**Point defects in crystals that contain selenium and their gap between filled and empty levels, maximum shift of a host atom and outward shift of the neighbours**

The following table gives the gap between filled and empty levels, maximum shift of a host atom and outward shift of the neighbours of 7 point defects in crystals that contain selenium, as calculated with PBEsol in Quantum ESPRESSO 7.5.

```
crystal     crystal structure                                                       defect  gap between filled and empty levels (eV)  max. shift of a host atom (Å)  mean outward shift of neighbours (Å)
MgPb2Te2Se               P3m1  Se-on-Pb antisite (next to 3 Se and 3 Te), cell of 24 atoms                                      0.31                           0.32                                  0.12
Zn6Te5Se                 P31m                   Zn vacancy (site 3 of 3), cell of 35 atoms                                      0.00                           0.22                                 −0.19
Cd2TeSe                  P3m1                          Se-on-Te antisite, cell of 36 atoms                                      0.15                           0.15                                 −0.13
Pb3SeS2                 P-3m1                                 Se vacancy, cell of 35 atoms                                      0.17                           0.11                                 −0.10
Zn4HgSe2S3                R3m             Se-on-S antisite (site 3 of 3), cell of 30 atoms                                      0.21                           0.10                                  0.09
Pb5SeS4                  R-3m                    S vacancy (site 1 of 2), cell of 29 atoms                                      0.18                           0.09                                 −0.07
MgSe                rock salt                                 Mg vacancy, cell of 31 atoms                                      0.00                           0.05                                  0.05
```

Among the crystals in the table, 3 contain lead. Their mean gap between filled and empty levels was 0.22 eV, while that of the others was 0.09 eV. The outward shift of the neighbours and the gap between filled and empty levels tended to rise together: where the outward shift of the neighbours was larger, the gap between filled and empty levels was usually larger as well. An exception to this tendency was the Mg vacancy in MgSe: its outward shift of the neighbours was larger than that of the Se vacancy in Pb3SeS2 (0.05 Å against −0.10 Å), yet its gap between filled and empty levels was smaller (0.00 eV against 0.17 eV).